Calculated formation energy, volume per atom and density of crystals that contain vanadium

The formation energy, volume per atom and density given below for 13 crystals that contain vanadium were obtained from revPBE calculations performed with SIESTA. We note that the mean atomic mass follows from the composition and was not computed.

| crystal | mean atomic mass (u) | formation energy (eV/atom) | volume per atom (Å³) | density (g/cm³) |
|---|---|---|---|---|
| VWO5 (I4mm) | 45 | -2.0087 | 17.1 | 4.4 |
| VCo2Ni2Mo (C2) | 64 | -0.0588 | 12.0 | 8.8 |
| Sr2VSbO6 (Pm) | 44 | -2.3031 | 16.9 | 4.4 |
| VNi4Mo (C2/m) | 64 | -0.1609 | 12.1 | 8.7 |
| TaVC (P3m1) | 81 | -0.5576 | 12.7 | 10.6 |
| Ba2VSbO6 (Pm) | 54 | -2.2799 | 19.1 | 4.7 |
| V12FeCoNi2 (Fm-3) | 53 | -0.1666 | 12.9 | 6.8 |
| V2NiS4 (C2/m) | 41 | -0.7558 | 15.3 | 4.5 |
| VMoC2 (P-3m1) | 43 | -0.1296 | 10.1 | 7.0 |
| VWC2 (P-3m1) | 65 | -0.1167 | 10.2 | 10.6 |
| TaNb2VN4 (R3m) | 59 | -1.0213 | 10.5 | 9.4 |
| Ta2NbVC2 (P3m1) | 88 | -0.5792 | 13.5 | 10.9 |
| V4HCl (P-1) | 40 | 0.0977 | 12.4 | 5.3 |

Crystals with a larger volume per atom generally have a lower formation energy, although the trend is not without exceptions. V12FeCoNi2 and TaNb2VN4 depart from this trend: V12FeCoNi2 has the larger volume per atom (12.9 Å³ against 10.5 Å³), yet its formation energy is higher (-0.1666 eV/atom against -1.0213 eV/atom).

Ba2VSbO6 shows the largest volume per atom of all entries, 19.1 Å³. At the other end of the range lies VMoC2, with 10.1 Å³. The mean volume per atom is 17.7 Å³ for the 3 crystals that contain oxygen and 12.2 Å³ for those that do not.

With revPBE, volumes typically come out slightly larger than in experiment, and densities therefore slightly smaller.